# Table: maximum atomic spin moment and density of states near the Fermi level of crystals that contain tungsten

The following table covers 7 crystals that contain tungsten. It shows their calculated maximum atomic spin moment and density of states near the Fermi level, obtained with LDA in VASP 6.6.1.

| crystal | max. spin moment of an atom (μB) | DOS within 0.2 eV of the Fermi level (states/eV per atom) |
|---|---|---|
| VWSe2S2 (P3m1) | 0.1 | 0.5 |
| CoW (CsCl type) | 0.0 | 1.8 |
| CoWAs (P4/nmm) | 0.2 | 1.0 |
| Co2W (cubic Laves) | 0.0 | 1.6 |
| Fe3W (Cu3Au type) | 0.0 | 1.4 |
| ReWSe3S (P3m1) | 0.0 | 0.6 |
| Sr2MnWO6 (Fm-3m) | 1.2 | 0.3 |

CoW has the highest density of states near the Fermi level in the table, 1.8 states/eV per atom. At the other end, Sr2MnWO6 has the lowest density of states near the Fermi level, 0.3 states/eV per atom. For most crystals here, the density of states near the Fermi level and the maximum atomic spin moment change in opposite directions. A higher density of states near the Fermi level usually comes with a smaller maximum atomic spin moment. Not every pair fits. Compare CoWAs (density of states near the Fermi level 1.0 states/eV per atom, maximum atomic spin moment 0.2 μB) with VWSe2S2 (density of states near the Fermi level 0.5 states/eV per atom, maximum atomic spin moment 0.1 μB). The density of states near the Fermi level is higher for CoWAs, and yet the maximum atomic spin moment is larger. The 3 crystals that contain cobalt have a mean density of states near the Fermi level of 1.5 states/eV per atom. For the rest, the mean is 0.7 states/eV per atom.